The table below lists the transverse speed of sound, bulk modulus, Young's modulus and volume per atom of 14 crystals of space group Amm2, calculated with PET-OMat-S in UPET 0.3.1.

```
crystal      transverse speed of sound (km/s)  bulk modulus (GPa)  Young's modulus (GPa)  volume per atom (Å³)
FeNiCu5Pt                                2.30               159.5                    150                12.307
Ni2BC                                    2.88               214.1                    163                 8.130
Hf3Nb3B4                                 3.29               193.7                    283                13.676
Ta5Nb3N8                                 3.79               340.9                    456                10.815
ZrWSi2Ge2                                3.37               136.2                    230                15.909
Hg4TeSeS2                                1.35                42.0                     36                30.346
TaWSi2Ge2                                3.54               170.0                    312                15.049
Co2Ni2PdPt3                              2.49               177.0                    230                13.334
CoPd3Ge2                                 1.96               130.5                    100                15.149
GaIn3BiAs3                               1.82                42.4                     50                30.713
Ni2CuSn                                  2.35               148.1                    139                13.327
CdHg3TeSeS2                              1.41                42.4                     36                30.169
Fe2CoNi2Pd3                              2.81               156.0                    198                12.921
MgCuO2                                   3.48               122.7                    141                11.166
```

- On the whole, crystals with a higher Young's modulus also tend to have a higher bulk modulus, although the trend is not without exceptions.
- ZrWSi2Ge2 is one case that doesn't fit. Its Young's modulus of 230 GPa is higher than the 150 GPa of FeNiCu5Pt. Its bulk modulus of 136.2 GPa is lower than the 159.5 GPa of FeNiCu5Pt.
- The bulk modulus ranges from 42.0 GPa for Hg4TeSeS2 up to 340.9 GPa for Ta5Nb3N8.